### Calculated mean nearest-neighbour distance and density of states near the Fermi level for films that contain hafnium

The table lists 6 films that contain hafnium with their mean nearest-neighbour distance and density of states near the Fermi level. All values were calculated with PBE in VASP.

\begin{tabular}{lrrrr}
\hline
crystal & crystal structure & film & mean nearest-neighbour distance (Å) & DOS within 0.2 eV of the Fermi level (states/eV per atom) \\
\hline
HfTiCN(110) & P4/mmm & 4.5 Å & 2.141 & 0.324 \\
HfNiSi2(100) & Pmn2\_1 & 5.8 Å & 2.452 & 0.607 \\
HfTiSi2Ge2(110) & F222 & 4.4 Å & 2.486 & 0.607 \\
ZrHfN(010) & Cmmm & 7.7 Å & 2.221 & 0.742 \\
Hf5Te4(001) & I4/m & 5.7 Å & 2.865 & 0.792 \\
HfW(100) & Cmmm & 6.7 Å & 2.721 & 1.465 \\
\hline
\end{tabular}

Of all the crystals here, HfW(100) has the highest density of states near the Fermi level: 1.465 states/eV per atom. At the other end sits HfTiCN(110), with 0.324 states/eV per atom. Crystals with a higher density of states near the Fermi level tend to have a larger mean nearest-neighbour distance as well. The rule is not strict. ZrHfN(010) and HfTiSi2Ge2(110) break the pattern. With 0.742 states/eV per atom against 0.607 states/eV per atom, ZrHfN(010) has the higher density of states near the Fermi level. Its mean nearest-neighbour distance of 2.221 Å is smaller than the 2.486 Å of HfTiSi2Ge2(110).